# Computed density of states near the Fermi level and work function across films with (001) faces

The table below lists the density of states near the Fermi level and work function of 10 films with (001) faces, all calculated with PBEsol in the unnamed plane-wave code.

```
crystal          crystal structure                     film  DOS within 0.2 eV of the Fermi level (states/eV per atom)  work function (eV)
Ta4N5(001)                    I4/m                    8.5 Å                                                      0.356                 3.1
Th2SbAs(001)                     –  13 Å, As at the surface                                                      0.827                 3.2
TiSiGe(001)                   C2/c                    8.6 Å                                                      0.805                 3.9
Nb2W(001)                   I4/mmm                    9.7 Å                                                      1.321                 3.9
TiSe(001)                     Pnma                    9.3 Å                                                      1.395                 4.0
Cu4BiAs3S4(001)                  –  11 Å, Bi at the surface                                                      0.387                 4.3
Cu4Pt(001)                    Immm                   13.0 Å                                                      0.407                 4.4
TiC(001)                 rock salt                   10.7 Å                                                      0.162                 4.7
NiB(001)                      Cmcm                    8.9 Å                                                      0.286                 5.3
CoPtRh2(001)                     –   8 Å, Pt at the surface                                                      1.331                 5.3
```

- The density of states near the Fermi level ranges from 0.162 states/eV per atom for TiC(001) up to 1.395 states/eV per atom for TiSe(001).
- If you compare the density of states near the Fermi level with the work function, you will not find a consistent pattern in this table.
- In density of states near the Fermi level, Nb2W(001) and CoPtRh2(001) hardly differ (1.321 states/eV per atom against 1.331 states/eV per atom). In work function, however, they do: 3.9 eV for Nb2W(001), 5.3 eV for CoPtRh2(001).